Calculations with vdW-DF-C09, run in SIESTA, provide the mean nearest-neighbour distance, electron affinity and ionisation energy of the 13 single layers listed below.

| crystal | mean nearest-neighbour distance (Å) | electron affinity (eV) | ionisation energy (eV) |
|---|---|---|---|
| GeTe | 2.75 | 3.45 | 4.25 |
| PbO | 2.35 | 1.78 | 4.41 |
| GeSe | 2.56 | 3.46 | 4.63 |
| SrSbSe2F | 2.61 | 4.93 | 5.05 |
| MoSe2 | 2.55 | 3.93 | 5.48 |
| CdI2 | 2.81 | 3.09 | 5.81 |
| PtSe2 | 2.54 | 4.51 | 5.82 |
| MgI2 | 2.76 | 2.24 | 5.95 |
| BN | 1.46 | 1.49 | 6.04 |
| TiBrN | 2.20 | 5.52 | 6.08 |
| GaS | 2.36 | 3.50 | 6.20 |
| ZnBr2 | 2.63 | 3.43 | 7.03 |
| ZnCl2 | 2.47 | 3.04 | 7.91 |

No clear relation between the ionisation energy and the electron affinity appears in this table. Those 4 crystals in the table that contain selenium average 4.21 eV in electron affinity, while the others average 3.06 eV.